Below are the maximum zone-centre phonon frequency without LO shift and mean nearest-neighbour distance of 14 crystals that contain antimony, all calculated with PET-OMAD-S in UPET. These results don't settle which of the crystals can be made. A few of them exist only on paper.

| crystal | structure | max. phonon at Γ, no LO shift (cm⁻¹) | mean nearest-neighbour distance (Å) |
|---|---|---|---|
| GeSnSbCl | Amm2 | 161.6 | 2.900 |
| In4SbAsP2 | I-42m | 296.9 | 2.608 |
| AlB3Sb2N2 | Pmm2 | 1458.8 | 1.833 |
| InSbSe2 | I4/mcm | 158.5 | 2.909 |
| GaIn2SbAs2 | P3m1 | 238.2 | 2.585 |
| Ga2In2Sb3P | P3m1 | 322.6 | 2.589 |
| CaZn2BiSb | Pmmm | 262.3 | 2.702 |
| AlSb | zinc blende | 309.3 | 2.665 |
| B3SbAs2N2 | P3m1 | 948.0 | 1.769 |
| SbAsTe2S | Cm | 243.5 | 2.719 |
| Ga4SbAs2P | R3m | 347.7 | 2.441 |
| Pt6GeSb | I4mm | 179.6 | 2.721 |
| In6SbAs2P3 | P3m1 | 314.2 | 2.591 |
| LiGaSb | P6_3/mmc | 329.9 | 2.859 |

- InSbSe2 has the largest mean nearest-neighbour distance in the table, at 2.909 Å, and B3SbAs2N2 the smallest, at 1.769 Å.
- On the whole, the maximum zone-centre phonon frequency without LO shift falls as the mean nearest-neighbour distance rises in this table.
- Compare LiGaSb with GaIn2SbAs2. The mean nearest-neighbour distance of LiGaSb is larger (2.859 Å against 2.585 Å), and still its maximum zone-centre phonon frequency without LO shift of 329.9 cm⁻¹ is higher than that of GaIn2SbAs2, which is 238.2 cm⁻¹.